**Point defects in crystals that contain nitrogen, with maximum shift of a host atom and gap between filled and empty levels**

This table holds calculated maximum shift of a host atom and gap between filled and empty levels for 6 point defects in crystals that contain nitrogen. The method is PBEsol, and the program is VASP.

| crystal | crystal structure | defect | max. shift of a host atom (Å) | gap between filled and empty levels (eV) |
|---|---|---|---|---|
| Sc2AlInN4 | R-3m | N interstitial, cell of 33 atoms | 0.4 | 0.0 |
| SiGe2Sn3N8 | Pm | N vacancy (site 2 of 8), cell of 27 atoms | 0.4 | 0.0 |
| Y2Sc3InN6 | Cm | Y-on-Sc antisite (site 3 of 3), cell of 24 atoms | 0.1 | 0.6 |
| Sc2InN3 | Immm | Sc-on-In antisite, +2.4% biaxial strain in the (001) plane, cell of 30 atoms | 0.1 | 0.9 |
| YScInN3 | P3m1 | In-on-Y antisite, cell of 24 atoms | 0.0 | 1.2 |
| ScGaN2 | R-3m | Ga-on-Sc antisite, cell of 28 atoms | 0.1 | 1.7 |

Crystals with a larger gap between filled and empty levels mostly have a smaller maximum shift of a host atom. The In-on-Y antisite in YScInN3 and the Ga-on-Sc antisite in ScGaN2 are one counterexample. The gap between filled and empty levels of the Ga-on-Sc antisite in ScGaN2 (1.7 eV) is larger than that of the In-on-Y antisite in YScInN3 (1.2 eV), but the maximum shift of a host atom of the Ga-on-Sc antisite in ScGaN2 (0.1 Å) is larger than that of the In-on-Y antisite in YScInN3 (0.0 Å).